**Worked example with crystals of the CdI2 type: density, lattice parameter c and basal-plane product of resistivity and mean free path**

The table below lists the density, lattice parameter c and basal-plane product of resistivity and mean free path of 10 crystals of the CdI2 type, all calculated with PBE in VASP.

```
crystal  density (g/cm³)  c (Å)  basal-plane product of resistivity and mean free path (×10⁻¹⁶ Ω m²)
IrTe2              9.767   5.53                                                                11.47
PtTe2              9.629   5.37                                                                19.20
CoRu2             11.157   6.37                                                                 3.70
PdTe2              7.914   5.23                                                                13.07
AgW2              15.966   2.66                                                                 9.45
PtRu2             15.241   6.73                                                                 3.90
Sn2O               7.064   6.44                                                                 7.88
Nb2C               7.739   4.99                                                                22.85
Al2Cu              4.407   6.26                                                                 8.73
Ga2Cu              7.174   6.07                                                                 7.11
```

Among these crystals, AgW2 has the highest density (15.966 g/cm³). The lowest value, 4.407 g/cm³, is found for Al2Cu. A first guess might be that lattice parameter c and density go together, but in this table they show no clear relation. Look at CoRu2 next to Al2Cu. Both have about the same lattice parameter c (6.37 Å against 6.26 Å), but the density is 11.157 g/cm³ for CoRu2 and 4.407 g/cm³ for Al2Cu.

A general point about PBE: its volumes tend to be slightly too large, and its densities slightly too low.